Density of states near the Fermi level and defect formation energy of lanthanum interstitials

For 7 lanthanum interstitials, the density of states near the Fermi level and defect formation energy were calculated at the r2SCAN level in VASP. The results are tabulated below.

```
crystal,crystal structure,defect,DOS within 0.4 eV of the Fermi level (states/eV per atom),defect formation energy (eV)
LaCuAuGe2,I-4m2,"La interstitial, cell of 26 atoms",0.302,3.62
La2MnSb4,P-4m2,"La interstitial, cell of 29 atoms",0.304,0.17
La2MgIn9,P-3m1,"La interstitial, cell of 37 atoms",0.480,-1.92
La2BiTe,I4_1/amd,"La interstitial, cell of 33 atoms",0.578,3.98
LaSe,rock salt,"La interstitial, cell of 33 atoms",0.587,9.74
NaLaNi4Si2,P-6m2,"La interstitial, cell of 33 atoms",0.591,-1.87
La5Sb3,P6_3/mcm,"La interstitial, cell of 33 atoms",0.920,3.32
```

The data showed no consistent trend between the defect formation energy and the density of states near the Fermi level. The defect formation energy was highest for the La interstitial in LaSe (9.74 eV) and lowest for the La interstitial in La2MgIn9 (−1.92 eV).

The defects were treated as neutral. Energies were referenced to exchange of atoms with the pure elements.